**Crystals of two elements, calculated elastic constant C12, transverse speed of sound, elastic constant C13 and elastic constant C11**

For 11 crystals of two elements, the table lists elastic constant C12, transverse speed of sound, elastic constant C13 and elastic constant C11 as calculated at the CHGNet 0.3.0 level in the chgnet package.

| crystal | C12 (GPa) | transverse speed of sound (km/s) | C13 (GPa) | C11 (GPa) |
|---|---|---|---|---|
| TiO2 (P4_2/mnm) | 160.6 | 4.69 | 149.3 | 246.39 |
| Ga2O3 (R-3c) | 175.2 | 2.95 | 124.3 | 311.44 |
| Al2O3 (R-3) | 129.4 | 5.15 | 64.4 | 370.98 |
| GaP (wurtzite) | 72.1 | 2.00 | 72.6 | 116.57 |
| NbB2 (P6/mmm) | 275.2 | 2.74 | 265.3 | 374.81 |
| InP (wurtzite) | 35.8 | 1.59 | 30.3 | 54.34 |
| Lu2O3 (R-3) | 108.8 | 2.64 | 60.2 | 259.15 |
| MgS (wurtzite) | 37.0 | 2.61 | 30.6 | 56.65 |
| AlN (wurtzite) | 181.6 | 4.67 | 162.0 | 314.23 |
| MoSi2 (P6_222) | 157.5 | 2.17 | 149.7 | 221.74 |
| ZnSe (wurtzite) | 40.1 | 1.86 | 28.7 | 71.93 |

At the top end of transverse speed of sound is Al2O3 with 5.15 km/s. At the bottom end is InP with 1.59 km/s. As a rule, a higher elastic constant C11 goes with a higher transverse speed of sound in this table, with some exceptions.

The tendency does not hold for NbB2 and TiO2. Although NbB2 has the higher elastic constant C11, 374.81 GPa compared with 246.39 GPa, its transverse speed of sound of 2.74 km/s is lower than the 4.69 km/s of TiO2. Averaged over the 4 crystals that contain oxygen, the transverse speed of sound is 3.86 km/s. For the rest it is 2.52 km/s. Al2O3 and NbB2 have nearly the same elastic constant C11 (370.98 GPa and 374.81 GPa) but clearly different transverse speed of sound (5.15 km/s and 2.74 km/s).